Crystals of two elements: calculated density and volume per atom

The following table gives calculated values for the density and volume per atom of 11 crystals of two elements. The calculations were carried out in Quantum ESPRESSO with PBEsol. The mean atomic mass given in the table is not a result of the calculations. It follows directly from the chemical formula.

| crystal | structure | density (g/cm³) | mean atomic mass (u) | volume per atom (Å³) |
|---|---|---|---|---|
| Al2Ni | P2_1/m | 4.691 | 37.55 | 13.3 |
| Sn3N4 | P6_3 | 5.904 | 58.88 | 16.6 |
| MgAl | Fd-3m | 2.230 | 25.64 | 19.1 |
| AuF | rock salt | 11.981 | 107.98 | 15.0 |
| Si7Sn | I-42m | 3.043 | 39.41 | 21.5 |
| TiSi2 | Immm | 4.172 | 34.68 | 13.8 |
| LaSn3 | Cu3Au type | 7.765 | 123.76 | 26.5 |
| Ti3Si2 | P4/mbm | 4.474 | 39.95 | 14.8 |
| TaN | NiAs type | 15.280 | 97.48 | 10.6 |
| WSe3 | ReO3 type | 5.993 | 105.19 | 29.1 |
| CdS | R3m | 4.831 | 72.23 | 24.8 |

- When we compare mean atomic mass and density, we find that the two tend to rise together: a higher mean atomic mass mostly goes with a higher density.
- The trend does not hold for LaSn3 and TaN. Although the mean atomic mass of LaSn3 is higher (123.76 u compared with 97.48 u), its density of 7.765 g/cm³ is lower than the 15.280 g/cm³ of TaN.
- Density is mean atomic mass over volume per atom, and both quantities matter. The atoms of LaSn3 are heavier than those of TaN, but they also occupy more space, 26.5 Å³ against 10.6 Å³. This larger volume per atom is what makes LaSn3 the less dense of the two.
- The density ranges from 2.230 g/cm³ for MgAl to 15.280 g/cm³ for TaN.
- It is useful to divide the table into two groups. For the 3 crystals that contain silicon, the mean density is 3.896 g/cm³. For the other crystals it is 7.334 g/cm³.